Each of the 6 crystals that contain zinc in this table comes with its transverse speed of sound and band gap, as calculated with PBE in VASP.

```
crystal,transverse speed of sound (km/s),band gap (eV)
MgZnIn4S8 (F-43m),2.5,1.292
MgZn3Se4 (Pmm2),2.3,1.427
Zn2CdHgS4 (P-42m),2.1,0.879
Ca2ZnPt (Amm2),1.9,0.000
Zn2Cd3TeSe4 (Cm),1.8,0.579
HgZnTe2 (P-4m2),1.6,0.000
```

There is a clear tendency here for a larger band gap to come with a higher transverse speed of sound. Not every crystal fits. MgZn3Se4 has a band gap of 1.427 eV and MgZnIn4S8 one of 1.292 eV, so the band gap of MgZn3Se4 is larger. Yet the transverse speed of sound of MgZn3Se4 is lower: 2.3 km/s against 2.5 km/s.

With PBE, calculated band gaps are usually lower than the measured ones.